Below are 10 crystals of two elements. Their densities of states near the Fermi level were calculated with PBE. The program was FLEUR MaX-R8.1. The atomic positions and cells had already been relaxed with PBEsol. The mean atomic mass comes from the formula alone. No calculation was needed for it.

| crystal | DOS within 0.2 eV of the Fermi level (states/eV per atom) | mean atomic mass (u) |
|---|---|---|
| Rh3Ru7 (P3m1) | 0.96 | 101.6 |
| GaBi (zinc blende) | 0.10 | 139.4 |
| Cd3Au (Cu3Au type) | 0.29 | 133.6 |
| MgNi (CsCl type) | 0.59 | 41.5 |
| NiCu3 (C2/m) | 0.52 | 62.3 |
| CuSe (rock salt) | 0.49 | 71.3 |
| Co2Ru (CdI2 type) | 1.40 | 73.0 |
| Ta2W (Fmmm) | 0.91 | 181.9 |
| VO2 (P4_2/mnm) | 0.49 | 27.6 |
| LaBi2 (Cmmm) | 0.53 | 185.6 |

The density of states near the Fermi level ranges from 0.10 states/eV per atom for GaBi to 1.40 states/eV per atom for Co2Ru. For these crystals, knowing the density of states near the Fermi level does not help to guess the mean atomic mass.